## Films with (110) faces: band gap, electron affinity and ionisation energy

VASP calculations with PBE+rVV10L supplied the band gap, electron affinity and ionisation energy of the 7 films with (110) faces tabulated below. Relaxed structures served as input, obtained beforehand with PBEsol.

| crystal | crystal structure | film | band gap (eV) | electron affinity (eV) | ionisation energy (eV) |
|---|---|---|---|---|---|
| BeSe(110) | zinc blende | 5.4 Å | 1.72 | 4.34 | 6.1 |
| CoSbO4(110) | Imma | 6.3 Å | 0.57 | 5.18 | 5.8 |
| InAlN2(110) | I-42d | 6.6 Å | 0.96 | 4.33 | 5.3 |
| Pb3Te2Se(110) | I4/mmm | 9.5 Å | 0.65 | 3.78 | 4.4 |
| Pb2SeS(110) | P4/mmm | 12.0 Å | 1.02 | 3.35 | 4.4 |
| BaTe(110) | rock salt | 12.3 Å | 1.18 | 2.69 | 3.9 |
| ScN(110) | rock salt | 9.5 Å | 0.38 | 3.03 | 3.4 |

The ionisation energy and the electron affinity mostly rise together in this table. Compared with CoSbO4(110), BeSe(110) has a higher ionisation energy, 6.1 eV against 5.8 eV. Even so, its electron affinity of 4.34 eV is smaller than that of CoSbO4(110), 5.18 eV. Between ScN(110), at 3.4 eV, and BeSe(110), at 6.1 eV, lie all other ionisation energies of the table.